Here we look at 13 films with (010) faces. For each of them the table gives the surface energy, density of states near the Fermi level and work function, calculated with PBE in VASP 6.6.1.

```
crystal        crystal structure    film  surface energy (J/m²)  DOS within 0.2 eV of the Fermi level (states/eV per atom)  work function (eV)
Zr2HfCN2(010)               Immm   4.6 Å                   1.60                                                      0.450                2.49
Ti2NbN3(010)                Immm   6.5 Å                   1.23                                                      0.411                2.86
ZrWSi2(010)               Pmc2_1  10.0 Å                   1.93                                                      0.690                3.48
TiWSi2(010)                P-6m2   4.5 Å                   2.07                                                      0.995                3.79
TiTaSi2(010)                Cmmm  11.4 Å                   1.29                                                      0.612                3.87
AuPdSn8(010)                C222  17.6 Å                   0.34                                                      0.469                3.99
W2SiGe3(010)                Amm2   7.0 Å                   1.73                                                      0.639                4.36
W2MoSi6(010)                Immm   7.9 Å                   2.38                                                      0.538                4.49
HfVSi4(010)                 Amm2   5.3 Å                   1.80                                                      0.742                4.57
CoPdAs(010)                 Pnma   7.4 Å                   1.35                                                      0.729                4.64
Fe2Co(010)                  Fmmm  10.1 Å                   2.31                                                      0.785                4.83
FeCo(010)                   Cmmm   6.1 Å                   2.24                                                      0.829                4.85
CoNiB2(010)               Pmc2_1   3.9 Å                   2.39                                                      1.008                5.20
```

- The surface energy ranges from 0.34 J/m² for AuPdSn8(010) to 2.39 J/m² for CoNiB2(010).
- If we compare the surface energy with the density of states near the Fermi level, we see a general tendency for a higher surface energy to come with a higher density of states near the Fermi level.
- The tendency is not without exceptions. Compare W2MoSi6(010) with HfVSi4(010): the surface energy of W2MoSi6(010), 2.38 J/m², is higher than the 1.80 J/m² of HfVSi4(010), and yet the density of states near the Fermi level of W2MoSi6(010), 0.538 states/eV per atom, is lower than that of HfVSi4(010), 0.742 states/eV per atom.
- The surface energy is almost the same for W2MoSi6(010) and CoNiB2(010), at 2.38 J/m² and 2.39 J/m². Their densities of states near the Fermi level, 0.538 states/eV per atom and 1.008 states/eV per atom, differ clearly.